In this section we turn to 18 crystals of three elements, whose band gaps were calculated with HSEsol using the unnamed plane-wave code and are set out in the table below. The crystal structures used here had been relaxed beforehand with r2SCAN. Of the quantities in the table, only the mean atomic mass is not a calculated result, being given by the formula of each crystal.

```
crystal   structure  band gap (eV)  mean atomic mass (u)
TaNb3P4        Pmm2          0.000                 72.95
In3As2P        P3m1          0.501                 87.55
ZnSnP2        P-4m2          1.228                 61.51
ZnPbTe2      I4/mcm          0.304                131.94
BaPt4Si4       I4/m          0.000                114.44
MgZnO2         P3m1          3.430                 30.42
PdTeSe        P2_13          0.000                104.33
HfGe3O8      I4/mmm          0.985                 43.70
Al4CuRh5     P4/mmm          0.000                 68.60
NiRuSi2      Pmn2_1          0.413                 53.98
TaRu3Si2     P4/mmm          0.000                 90.05
Zr3HfO8      P4/mmm          4.898                 48.35
NbRu3Si2     P4/mmm          0.000                 75.38
In2AsP         P3m1          0.653                 83.88
Si6GeSn       P-42m          0.600                 44.98
ZnIn2O4      spinel          2.845                 51.29
In3SbP2        Imm2          0.498                 88.03
LiBiO3          R-3          2.615                 52.78
```

Among the 5 crystals that contain oxygen, the band gap is 2.955 eV on average, while the remaining crystals give a mean of 0.323 eV. Comparing the band gap with the mean atomic mass, one finds that a larger band gap goes with a lower mean atomic mass in most of the table. A departure from this tendency is seen for In3SbP2 and Al4CuRh5. Of the two, In3SbP2 has the larger band gap, 0.498 eV compared with 0.000 eV, whereas its mean atomic mass, 88.03 u, is higher than the 68.60 u of Al4CuRh5. Another departure occurs between In2AsP and NiRuSi2. Here In2AsP combines the larger band gap, 0.653 eV as against 0.413 eV, with a mean atomic mass of 83.88 u that is higher than that of NiRuSi2 (53.98 u).